**Results for crystals that contain germanium: density of states near the Fermi level, volume per atom and density**

This table gives the density of states near the Fermi level, volume per atom and density for 8 crystals that contain germanium. The values come from calculations with r2SCAN, done in VASP. The mean atomic mass is not a result of the calculations. It follows from the formula.

| crystal | DOS within 0.2 eV of the Fermi level (states/eV per atom) | volume per atom (Å³) | density (g/cm³) | mean atomic mass (u) |
|---|---|---|---|---|
| TiVGe2 (Pmm2) | 0.60 | 15.146 | 6.69 | 61.0 |
| HfTa3Si2Ge2 (Pm) | 0.50 | 16.239 | 11.79 | 115.3 |
| ZrV3Si2Ge2 (Pm) | 0.76 | 14.938 | 6.19 | 55.7 |
| TiMoSi3Ge (Amm2) | 0.39 | 14.119 | 5.89 | 50.1 |
| Si2Ge5C3 (Cm) | 0.22 | 14.072 | 5.37 | 45.5 |
| TaNbGe4 (F222) | 0.31 | 16.236 | 9.62 | 94.1 |
| Si3GeC2 (I-4m2) | 0.19 | 13.198 | 3.79 | 30.2 |
| GeSnPbC (R3m) | 0.41 | 22.715 | 7.50 | 102.6 |

In most cases, a higher mean atomic mass goes with a larger volume per atom. HfTa3Si2Ge2 does not fit the pattern when set beside GeSnPbC. Its mean atomic mass is higher (115.3 u against 102.6 u). Its volume per atom is smaller (16.239 Å³ against 22.715 Å³). If only the 5 crystals that contain silicon are counted, the mean volume per atom is 14.513 Å³. The other crystals give a mean of 18.032 Å³.